## Calculated band gap, ionisation energy and electron affinity for single layers

For 7 single layers, band gap, ionisation energy and electron affinity were calculated with rev-vdW-DF2 using Quantum ESPRESSO 7.5 and are tabulated below. Geometries come from a prior relaxation with PBEsol.

```
crystal    band gap (eV)  ionisation energy (eV)  electron affinity (eV)
PbSe               1.219                    4.54                     3.3
ZrHfP2ICl          1.099                    5.73                     4.6
GeSe               0.988                    4.48                     3.5
Bi4Sb2Te9          0.817                    5.30                     4.5
Bi4Sb2S9           0.757                    6.17                     5.4
SnSe               0.718                    4.27                     3.5
CdSe               0.330                    5.17                     4.8
```

A larger electron affinity tends to go with a higher ionisation energy, with some exceptions. Compared with PbSe, SnSe has the larger electron affinity (3.5 eV against 3.3 eV), yet its ionisation energy of 4.27 eV is lower than the 4.54 eV of PbSe.